### Computed bulk modulus and density for crystals that contain caesium

The table lists the bulk modulus and density of 9 crystals that contain caesium. All values were calculated with r2SCAN in GPAW.

| crystal | bulk modulus (GPa) | density (g/cm³) |
|---|---|---|
| CsAu (CsCl type) | 14 | 7.0 |
| CsF (CsCl type) | 32 | 5.3 |
| CsPbI3 (P4/mbm) | 17 | 4.8 |
| CsBr (CsCl type) | 16 | 4.4 |
| CsGeBr3 (cubic perovskite) | 26 | 4.3 |
| CsSnI3 (cubic perovskite) | 18 | 4.3 |
| CsF (P6_3/mmc) | 20 | 3.8 |
| Cs4SeS (R-3m) | 14 | 3.7 |
| CsLiBr2 (P4/nmm) | 16 | 3.7 |

Compare the density with the bulk modulus. No clear pattern appears.